Minimum direct gaps across a set of crystals of space group R-3

The table below lists the calculated minimum direct gaps of 10 crystals of space group R-3, obtained with WC in GPAW. Before these calculations, all structures were relaxed with PBEsol. Only the mean atomic mass is not computed here. It is fixed by the formula of each crystal.

| crystal | minimum direct gap (eV) | mean atomic mass (u) |
|---|---|---|
| C | 4.733 | 12.0 |
| CaMgC2O6 | 5.470 | 18.4 |
| LiNbO3 | 3.948 | 29.6 |
| ScAlGa2O6 | 3.797 | 30.7 |
| Mg3FeS8 | 0.832 | 32.1 |
| MgSnO3 | 2.931 | 38.2 |
| LaMg2SbO6 | 3.703 | 40.5 |
| LaZn2SbO6 | 2.801 | 48.7 |
| CdPtF6 | 2.196 | 52.7 |
| Ba2TaBiO6 | 2.434 | 76.1 |

The mean atomic mass and the minimum direct gap tend to run counter to each other, with a higher mean atomic mass generally accompanied by a smaller minimum direct gap. Not every crystal follows this pattern. Compare LaZn2SbO6 and Mg3FeS8, whose mean atomic mass values are 48.7 u and 32.1 u, respectively. Although the mean atomic mass of LaZn2SbO6 is higher, its minimum direct gap (2.801 eV) is larger than that of Mg3FeS8 (0.832 eV).